Table of mean nearest-neighbour distance, surface energy and minimum direct gap for films that contain oxygen

For 10 films that contain oxygen, the table gives the mean nearest-neighbour distance, surface energy and minimum direct gap, all calculated in SIESTA at the PW91 level.

```
crystal,crystal structure,film,mean nearest-neighbour distance (Å),surface energy (J/m²),minimum direct gap (eV)
BaO2(001),I4/mmm,6.9 Å,1.907,0.27,2.64
GeO2(0001),P3_121,11.5 Å,1.778,0.60,3.34
YTaO4(010),P2/c,16.3 Å,1.976,0.68,4.18
TaInO4(010),P2/c,11.6 Å,1.967,0.76,2.89
Al2O3(100),C2/m,5.8 Å,1.805,0.82,4.19
TiO2(001),P4_2/mnm,5.9 Å,1.802,0.97,2.67
MgO(001),rock salt,6.3 Å,2.124,1.02,3.66
SnO2(100),rutile,12.0 Å,2.089,1.09,0.89
MgZnO2(11-20),R-3m,9.0 Å,2.061,1.98,1.12
Mg2ZnO3(001),Immm,4.5 Å,2.103,2.39,0.37
```

At 2.39 J/m², the surface energy of Mg2ZnO3(001) is the highest surface energy here. The lowest surface energy is that of BaO2(001), at 0.27 J/m². In most cases, the crystals with a larger mean nearest-neighbour distance also show a higher surface energy. YTaO4(010) doesn't follow this tendency: its mean nearest-neighbour distance is larger than that of TiO2(001) (1.976 Å against 1.802 Å), yet its surface energy is lower (0.68 J/m² against 0.97 J/m²).